The table below lists the work function, surface energy and mean nearest-neighbour distance of 8 films that contain tin, all calculated with PBEsol in VASP.

```
crystal	crystal structure	film	work function (eV)	surface energy (J/m²)	mean nearest-neighbour distance (Å)
AuSn(110)	CsCl type	7.4 Å	4.48	0.50	2.97
GeSn3(001)	C2/c	6.0 Å	4.30	0.44	2.85
Cu2AgSn(100)	Pmmn	8.8 Å	4.62	0.89	2.62
Ni2AuSn(110)	Heusler	8.6 Å	4.86	1.24	2.59
AuPd2Sn2(11-20)	P3m1	6.7 Å	4.55	0.94	2.68
CoSn2(101)	I4/mcm	6.1 Å	4.33	0.95	2.57
CuAg2Sn(100)	Pmmn	6.9 Å	4.60	0.85	2.80
SnSb(001)	rock salt	9.1 Å	4.28	0.40	2.98
```

As a general tendency, where the surface energy is higher, the work function is larger too. Compare CoSn2(101) with CuAg2Sn(100): CoSn2(101) has the higher surface energy, 0.95 J/m² as against 0.85 J/m², and yet its work function (4.33 eV) is smaller than that of CuAg2Sn(100) (4.60 eV). Of all the crystals listed, Ni2AuSn(110) has the largest work function (4.86 eV) and SnSb(001) the smallest (4.28 eV). If we group together the 3 crystals that contain gold, their work functions average 4.63 eV. The other crystals average 4.43 eV.